## Minimum direct gaps for a set of crystals that contain silicon

The table below lists the minimum direct gaps of 19 crystals that contain silicon, as calculated with PW91 in FLEUR MaX-R8.1. All structures entered the calculations in the form obtained from an earlier relaxation with PBE. It should be kept in mind that the mean atomic mass follows from the formula alone and is not a computed result.

| crystal | structure | minimum direct gap (eV) | mean atomic mass (u) |
|---|---|---|---|
| SiC2 | P3m1 | 2.9 | 17.37 |
| LiAlSi2N4 | I-4 | 3.7 | 18.27 |
| SiO2 | rutile | 5.1 | 20.03 |
| Si3N4 | I-43d | 4.2 | 20.04 |
| SiC | P6_3mc | 3.2 | 20.05 |
| SiC | zinc blende | 4.6 | 20.05 |
| Mg2SiSnO6 | R3 | 3.5 | 29.14 |
| SnSiO4 | Cmmm | 1.9 | 35.13 |
| Si5Ge | P31m | 0.7 | 35.51 |
| CrSi2 | P6_422 | 0.5 | 36.06 |
| Si3Ge | R3m | 1.0 | 39.22 |
| Si5Sn | P31m | 0.4 | 43.19 |
| HfSiO4 | I4_1/amd | 5.6 | 45.10 |
| SiGe | wurtzite | 0.4 | 50.36 |
| Si3Sn | R3m | 0.3 | 50.74 |
| Si2Sn | I-4m2 | 0.3 | 58.29 |
| RuSi | P2_13 | 0.3 | 64.58 |
| RuSi | zinc blende | 0.4 | 64.58 |
| HfNiSi | half-Heusler | 1.2 | 88.42 |

A general tendency may be observed here: the larger the minimum direct gap, the lower, as a rule, the mean atomic mass. Consider, as a counterexample, HfSiO4 and SiC2. The minimum direct gap is 5.6 eV for HfSiO4 and 2.9 eV for SiC2, whereas the mean atomic mass is 45.10 u and 17.37 u, so the mean atomic mass of HfSiO4 is higher despite its larger minimum direct gap. The tendency also fails for HfNiSi compared with Si5Sn. The minimum direct gap of HfNiSi is larger, 1.2 eV as opposed to 0.4 eV, yet HfNiSi has the higher mean atomic mass, 88.42 u as against 43.19 u. For the 4 crystals that contain oxygen, the mean minimum direct gap amounts to 4.0 eV, compared with 1.6 eV for the remainder of the table.